This table collects calculated density of states near the Fermi level and work function for 11 films that contain carbon. All values come from PBEsol calculations carried out in VASP. The calculations start from structures relaxed beforehand with PBE.

```
crystal,crystal structure,film,DOS within 0.2 eV of the Fermi level (states/eV per atom),work function (eV)
Ti3Ta2NbC6(100),C2/m,14.0 Å,0.37,4.01
SiGeC(11-20),P3m1,8.3 Å,0.32,4.62
Ti2CN(110),P4/mmm,6.4 Å,0.32,3.62
TaVC2(110),P4/mmm,10.9 Å,0.55,3.99
Ta2WCN2(010),Amm2,4.6 Å,0.97,4.39
NbSiC2(11-20),P3m1,9.7 Å,0.39,3.92
Sc2CN(110),P4/mmm,9.2 Å,0.50,4.20
ZrTaC2(110),P4/mmm,9.2 Å,0.23,3.56
Nb2C(10-10),CdI2 type,8.1 Å,0.89,3.32
TaNbC2(11-20),P-6m2,3.7 Å,0.32,4.02
GePb2C(11-20),R3m,8.2 Å,0.38,3.86
```

No consistent connection between the density of states near the Fermi level and the work function can be seen among these crystals.